# Elastic constant C33 and formation energy of crystals that contain iridium

The elastic constant C33 and formation energy of 7 crystals that contain iridium follow. They were calculated with MACE, using MACE-MPA-0.

| crystal | C33 (GPa) | formation energy (eV/atom) |
|---|---|---|
| Au2PtIr (P-6m2) | 250.0 | 0.2437 |
| Mn3Al3IrSn (P-6m2) | 169.9 | -0.1144 |
| Ir3RuO8 (R-3) | 424.2 | -0.9039 |
| Fe4Ni4Ir (I4/mmm) | 241.1 | -0.0290 |
| NiIrSi4 (P4/mmm) | 217.2 | -0.4447 |
| Al3NiIrRu (P3m1) | 374.5 | -0.7724 |
| FePtIr6 (P4/mmm) | 531.1 | 0.0197 |

In this table the formation energy and the elastic constant C33 show no clear relation. Of all entries, Au2PtIr has the highest formation energy: 0.2437 eV/atom. At the other end is Ir3RuO8, with -0.9039 eV/atom.